## A table of surface energy and mean nearest-neighbour distance for films with (001) faces

What follows is a table of 7 films with (001) faces together with their surface energy and mean nearest-neighbour distance. The values are not measured but calculated, using CHGNet 0.3.0 as implemented in the chgnet package.

```
crystal      crystal structure    film  surface energy (J/m²)  mean nearest-neighbour distance (Å)
SiO2(001)             P4_12_12   7.1 Å                  1.857                               1.5879
TiPt8(001)              I4/mmm   7.9 Å                  1.272                               2.7073
TiAl4(001)                Immm  21.1 Å                  0.702                               2.7550
WSi2(001)               I4/mmm   7.9 Å                  0.606                               2.5719
FeSb2(001)                Pnnm   4.7 Å                  0.554                               2.4642
MnF2(001)               rutile   5.0 Å                  0.545                               1.9991
AlGaS3(001)               C2/m   6.9 Å                  0.426                               2.2894
```

The surface energies range from 0.426 J/m² for AlGaS3(001) up to 1.857 J/m² for SiO2(001). As far as this set of crystals is concerned, the surface energy gives no clear indication of the mean nearest-neighbour distance.